Density and volume per atom of crystals that contain arsenic

The following 12 crystals that contain arsenic were calculated with LDA in ABINIT, and the table reports their density and volume per atom. The mean atomic mass requires no calculation beyond the chemical formula of each crystal.

```
crystal             mean atomic mass (u)  density (g/cm³)  volume per atom (Å³)
Nb2AsC (P6_3/mmc)                   68.2             8.21                  13.8
VAs (CsCl type)                     62.9             6.97                  15.0
RuAs2 (Pnnm)                        83.6             8.55                  16.2
TiAs (NiAs type)                    61.4             6.12                  16.7
NbAs (I4_1md)                       83.9             8.27                  16.8
NbAs2 (C2/m)                        80.9             7.73                  17.4
GaAs (Imm2)                         72.3             6.74                  17.8
Ga2AsP (R3m)                        61.3             4.91                  20.8
GaAs (wurtzite)                     72.3             5.47                  21.9
GaAs (zinc blende)                  72.3             5.47                  22.0
SbAs (R3m)                          98.3             6.62                  24.6
InAs (wurtzite)                     94.9             5.75                  27.4
```

Of all entries, InAs shows the largest volume per atom (27.4 Å³). At the other end stands Nb2AsC, with 13.8 Å³. A higher density usually goes with a smaller volume per atom in this table.

NbAs and VAs run counter to this tendency. NbAs has the higher density of the two, 8.27 g/cm³ against 6.97 g/cm³, but a larger volume per atom, 16.8 Å³ against 15.0 Å³. Density is mean atomic mass over volume per atom. For NbAs, the mean atomic mass of 83.9 u exceeds the 62.9 u of VAs by enough to make NbAs the denser of the two, even though each of its atoms occupies more volume. GaAs (Imm2) and SbAs have nearly the same density (6.74 g/cm³ and 6.62 g/cm³) but clearly different volumes per atom (17.8 Å³ and 24.6 Å³). The 3 crystals that contain niobium have a mean volume per atom of 16.0 Å³, compared with 20.3 Å³ for the others.